**Computed minimum direct gap and volume per atom for crystals that contain gallium**

In VASP 6.6.1, with r2SCAN+rVV10, the minimum direct gap and volume per atom were calculated for 10 crystals that contain gallium, and the table reports the results.

```
crystal,structure,minimum direct gap (eV),volume per atom (Å³)
GaAlN2,P-4m2,3.363,10.86
Al3GaB2N6,Cm,2.451,10.99
GaAlP2,P-4m2,1.918,20.25
YAlGa2N4,P2/m,1.730,10.52
VGaC2,R3m,1.625,11.92
Ga2AsP,P-4m2,1.563,21.31
GaAlAs2,P-4m2,1.551,22.66
Al5GaSb6,P-4m2,1.246,29.21
GaAlSb2,P-4m2,0.877,28.96
Ga3AsSeS2,Cm,0.568,23.07
```

The minimum direct gap ranges from 0.568 eV for Ga3AsSeS2 to 3.363 eV for GaAlN2. Crystals with a larger volume per atom mostly have a smaller minimum direct gap. The tendency does not hold for Al3GaB2N6 and YAlGa2N4. Of the two, Al3GaB2N6 has the larger volume per atom (10.99 Å³ against 10.52 Å³), while its minimum direct gap is larger: 2.451 eV against 1.730 eV. It remains open from calculations of this kind whether all these crystals can be made, since some exist only on paper.